This table collects our PBEsol results for the outward shift of the neighbours, maximum shift of a host atom and defect formation energy of 14 point defects in crystals that contain silicon. We run all calculations in GPAW.

| crystal | crystal structure | defect | mean outward shift of neighbours (Å) | max. shift of a host atom (Å) | defect formation energy (eV) |
|---|---|---|---|---|---|
| Si3Ge3N8 | R3 | N vacancy (next to 3 Si), cell of 27 atoms | -0.01 | 0.127 | 5.2 |
| Si2CO6 | C2 | O vacancy (site 3 of 3), cell of 35 atoms | -0.25 | 0.358 | 4.5 |
| Si3N4 | P31c | N vacancy (site 1 of 4), cell of 27 atoms | -0.06 | 0.204 | 3.4 |
| WMoSi4 | P4/mmm | Si vacancy (next to 1 Mo, 5 Si and 4 W), cell of 23 atoms | -0.03 | 0.123 | 3.1 |
| SiGeO4 | P-42_1m | Ge-on-Si antisite, cell of 24 atoms | 0.07 | 0.083 | 3.0 |
| Si14GeC | P3m1 | Si vacancy (site 3 of 14), cell of 47 atoms | -0.41 | 0.652 | 2.8 |
| VSiC2 | P6_3mc | Si-on-C antisite (next to 3 Si and 1 V), cell of 32 atoms | 0.31 | 0.904 | 2.4 |
| WSiC2 | P3m1 | W-on-Si antisite (site 1 of 2), cell of 32 atoms | 0.09 | 0.269 | 2.4 |
| CoNiSi4 | R-3m | Co-on-Si antisite (4-fold site), cell of 24 atoms | 0.04 | 0.062 | 1.3 |
| Si8Ge3Sn | P3m1 | Si vacancy (site 3 of 8), cell of 35 atoms | -0.48 | 1.945 | 1.3 |
| TaSiC2 | P6_3mc | Ta-on-Si antisite, cell of 32 atoms | 0.12 | 0.144 | 0.4 |
| Si4Ge3C | R3m | Ge-on-Si antisite (site 3 of 4), cell of 32 atoms | 0.04 | 0.060 | 0.4 |
| Si2GeC | R3m | Ge vacancy, cell of 27 atoms | -0.36 | 0.518 | -1.9 |
| Si2GeO6 | C2 | Si-on-Ge antisite, cell of 36 atoms | -0.12 | 0.146 | -3.5 |

The defect formation energy is highest for the N vacancy in Si3Ge3N8, at 5.2 eV, and lowest for the Si-on-Ge antisite in Si2GeO6, at -3.5 eV. For these crystals, the defect formation energy tells us little about the outward shift of the neighbours: the two show no clear relation. Each defect is neutral, and its energy counts atoms exchanged with the pure elements.